**Point defects in crystals that contain tin: outward shift of the neighbours, defect formation energy and maximum shift of a host atom**

This screening covers 14 point defects in crystals that contain tin. For each crystal, the outward shift of the neighbours, defect formation energy and maximum shift of a host atom were computed at the PBEsol level using GPAW.

```
crystal      crystal structure                                                    defect  mean outward shift of neighbours (Å)  defect formation energy (eV)  max. shift of a host atom (Å)
Si4SnC5                     Cm                 C vacancy (site 1 of 5), cell of 29 atoms                                 0.000                         4.456                            0.1
Ge6SnC                    P3m1                              Sn vacancy, cell of 31 atoms                                 0.369                         3.363                            0.6
Nb4Co4Sn3Pb              P-43m                              Co vacancy, cell of 23 atoms                                -0.044                         2.897                            0.1
SiGe2Sn                  P-4m2                              Si vacancy, cell of 31 atoms                                -0.409                         2.113                            0.5
W2SnSe2S4                    –  Sn-on-Se antisite (8-fold site), sheet, cell of 27 atoms                                -0.057                         1.942                            0.6
Ge2Sn3C                   P3m1                Sn vacancy (next to 1 C), cell of 23 atoms                                -0.104                         1.781                            0.7
CdCu2SnS4                I-42m                              Cu vacancy, cell of 31 atoms                                -0.058                         0.834                            0.1
Si6Ge7Sn                    R3         Sn-on-Si antisite (site 1 of 2), cell of 28 atoms                                 0.170                         0.215                            0.2
Al3Sn                   I4/mmm                Al vacancy (site 2 of 2), cell of 31 atoms                                -0.061                         0.190                            0.2
Si4GeSn3                   R3m                       Si-on-Ge antisite, cell of 32 atoms                                -0.041                         0.121                            0.0
Si2Ge9Sn                  P3m1         Sn-on-Si antisite (site 1 of 2), cell of 36 atoms                                 0.175                         0.001                            0.2
Si5Ge5Sn2                   Cm         Sn-on-Si antisite (site 1 of 5), cell of 36 atoms                                 0.177                        -0.068                            0.2
Si4Ge7Sn                  P3m1         Ge-on-Si antisite (site 1 of 4), cell of 36 atoms                                 0.042                        -0.071                            0.0
Si3Ge4Sn                  Pmm2                       Si-on-Sn antisite, cell of 32 atoms                                -0.166                        -0.094                            0.2
```

Of all crystals listed, the Sn vacancy in Ge6SnC has the largest outward shift of the neighbours (0.369 Å). The Si vacancy in SiGe2Sn has the smallest outward shift of the neighbours (-0.409 Å). Maximum shift of a host atom and outward shift of the neighbours show no clear relation in this table.

Only neutral defects are included. Their energies assume that atoms are exchanged with the pure elements.